Ionisation energy and electron affinity across films that contain germanium

For 9 films that contain germanium, I give the ionisation energy and electron affinity below. These are calculated values, obtained with PBE+D3 as implemented in VASP 6.6.1. I used structures that had already been relaxed with PBE.

\begin{tabular}{lrrrr}
\hline
crystal & crystal structure & film & ionisation energy (eV) & electron affinity (eV) \\
\hline
SiGeO4(010) & P2\_1/c & 8.7 Å & 8.4 & 5.591 \\
GeSnO4(001) & P2\_1/c & 5.1 Å & 7.4 & 6.251 \\
SiGeN2O(010) & Cm & 7.5 Å & 6.4 & 4.912 \\
Ge3N4(0001) & P6\_3/m & 6.2 Å & 6.2 & 5.193 \\
Si2GeN4(010) & P2\_1/m & 4.5 Å & 5.9 & 5.369 \\
MgGeN2(11-20) & P3m1 & 4.9 Å & 5.2 & 4.416 \\
Si2GeC(11-20) & R3m & 3.6 Å & 5.0 & 4.130 \\
SiGeSn2(001) & C2/m & 15.0 Å, H-capped & 4.4 & 4.192 \\
CaGaGeH(11-20) & P3m1 & 10.4 Å & 4.2 & 3.634 \\
\hline
\end{tabular}

The electron affinity and the ionisation energy tend to rise together in this table. I note an exception in Si2GeN4(010) and SiGeN2O(010). The electron affinity is 5.369 eV for Si2GeN4(010) and 4.912 eV for SiGeN2O(010), and the ionisation energy is 5.9 eV and 6.4 eV, so the ionisation energy of Si2GeN4(010) is lower. The crystals that contain oxygen, 3 in number, average 7.4 eV in ionisation energy, while the rest average 5.2 eV.